Comparing films with (10-10) faces by mean nearest-neighbour distance and surface energy

This step of the workflow collects the mean nearest-neighbour distance and surface energy of 16 films with (10-10) faces, each calculated with MACE-MPA-0 using MACE 0.3.16.

| crystal | crystal structure | film | mean nearest-neighbour distance (Å) | surface energy (J/m²) |
|---|---|---|---|---|
| InTe(10-10) | NiAs type | 3.7 Å | 3.0173 | 0.214 |
| LiCd(10-10) | R-3m | 5.2 Å | 2.9042 | 0.554 |
| KMgSb(10-10) | P6_3mc | 4.2 Å | 2.8889 | 0.431 |
| TlSe(10-10) | P6_3/mmc | 9.0 Å | 2.8640 | 0.058 |
| InSb(10-10) | wurtzite | 8.0 Å | 2.8229 | 0.357 |
| HgTe(10-10) | wurtzite | 8.0 Å | 2.8080 | 0.086 |
| ZnAl2(10-10) | CdI2 type | 14.5 Å | 2.7565 | 0.777 |
| Ti(10-10) | P6/mmm | 14.5 Å | 2.6440 | 2.281 |
| ZnTe(10-10) | P6_422 | 6.2 Å | 2.6180 | 0.246 |
| NiCu2Ag(10-10) | P-3m1 | 6.9 Å | 2.5124 | 0.979 |
| NiAs(10-10) | NiAs type | 9.4 Å | 2.4075 | 0.792 |
| NbN(10-10) | NiAs type | 10.3 Å | 2.1826 | 1.734 |
| WN(10-10) | NiAs type | 9.8 Å | 2.1403 | 1.667 |
| TaN(10-10) | P-62m | 7.4 Å | 2.0679 | 1.798 |
| LiGaPb2O6(10-10) | P-31m | 14.0 Å | 1.9964 | 0.977 |
| NbMnC2(10-10) | P6_3/mmc | 7.3 Å | 1.9281 | 1.212 |

The two ends of the surface energy column are Ti(10-10), whose value of 2.281 J/m² is the highest, and TlSe(10-10), whose value of 0.058 J/m² is the lowest. As a general tendency, the mean nearest-neighbour distance and the surface energy move in opposite directions: crystals whose mean nearest-neighbour distance is larger usually have a lower surface energy.

One exception is Ti(10-10) compared with LiGaPb2O6(10-10): its mean nearest-neighbour distance is larger, 2.6440 Å against 1.9964 Å, but its surface energy of 2.281 J/m² is higher than the 0.977 J/m² of LiGaPb2O6(10-10). For Ti(10-10) the mean nearest-neighbour distance is 2.6440 Å, and for ZnTe(10-10) it is 2.6180 Å, which is almost the same. The surface energy, on the other hand, is 2.281 J/m² for Ti(10-10) and 0.246 J/m² for ZnTe(10-10). The 3 crystals that contain nitrogen have a mean surface energy of 1.733 J/m², against 0.690 J/m² for the rest.